Effective electron mass and formation energy of crystals of space group I-4

Listed are 7 crystals of space group I-4 with their effective electron mass and formation energy, as calculated with PBE in GPAW.

```
crystal     electron mass (mₑ)  formation energy (eV/atom)
InAgW2O8                 0.779                       -1.68
TiSnSe4                  0.646                       -0.58
GaInCdSe4                0.123                       -0.61
Mg2SiSnN4                0.253                       -0.69
InAgMo2O8                0.992                       -1.59
Al4As3PO16               0.671                       -2.08
Zr2HfSiO8                2.989                       -3.22
```

GaInCdSe4 has the smallest effective electron mass (0.123 mₑ), and Zr2HfSiO8 the largest (2.989 mₑ). Formation energy and effective electron mass tend to move in opposite directions, a higher formation energy mostly going with a smaller effective electron mass.

InAgMo2O8 departs from this: its formation energy is higher than that of Al4As3PO16 (-1.59 eV/atom against -2.08 eV/atom), yet its effective electron mass is larger (0.992 mₑ against 0.671 mₑ). Averaged over the 4 crystals that contain oxygen, the effective electron mass is 1.358 mₑ, compared with 0.341 mₑ for the rest.